# Table of effective electron mass and band gap for crystals with the rock-salt structure

The table lists the effective electron mass and band gap of 8 crystals with the rock-salt structure. All values were calculated with LDA in Elk 10.4.9. The crystal structures were relaxed with r2SCAN before these calculations.

| crystal | electron mass (mₑ) | band gap (eV) |
|---|---|---|
| CsCl | 0.400 | 4.488 |
| MgSe | 0.283 | 1.644 |
| CaSe | 0.388 | 1.903 |
| TlF | 0.270 | 1.877 |
| InF | 0.169 | 0.838 |
| CaS | 0.411 | 2.163 |
| MgS | 0.336 | 2.572 |
| AgBr | 0.176 | 0.381 |

The largest effective electron mass belongs to CaS, with 0.411 mₑ. The smallest effective electron mass belongs to InF, with 0.169 mₑ. Crystals with a larger band gap mostly have a larger effective electron mass as well. This is a trend, not a strict rule. An exception is CsCl. Its band gap is larger than that of CaS, at 4.488 eV against 2.163 eV. Its effective electron mass is smaller, though, at 0.400 mₑ against 0.411 mₑ. CaSe and TlF have almost the same band gap, 1.903 eV and 1.877 eV. But their effective electron mass is clearly different: 0.388 mₑ for CaSe and 0.270 mₑ for TlF.